We calculated the band gap and net spin moment per atom of 6 crystals that contain titanium with LAK. The calculations were run in VASP. The results are in the table. The relaxation of the structures was done beforehand, with LDA. These results say nothing about whether the crystals can be made. Some of them exist only on paper.

| crystal | band gap (eV) | net moment per atom (μB) |
|---|---|---|
| HfTiV2O8 (Imm2) | 0.0 | 0.167 |
| Sr2TiMnO6 (P4/mmm) | 0.0 | 0.302 |
| TiCrCN (P4/mmm) | 0.0 | 0.692 |
| TiMnO4 (Cmmm) | 1.1 | 0.000 |
| TiMn2SnO6 (R3) | 1.1 | 0.000 |
| HfTiMn2O6 (R3) | 1.3 | 0.000 |

Crystals with a larger net spin moment per atom mostly have a smaller band gap. This is a trend, not a strict rule.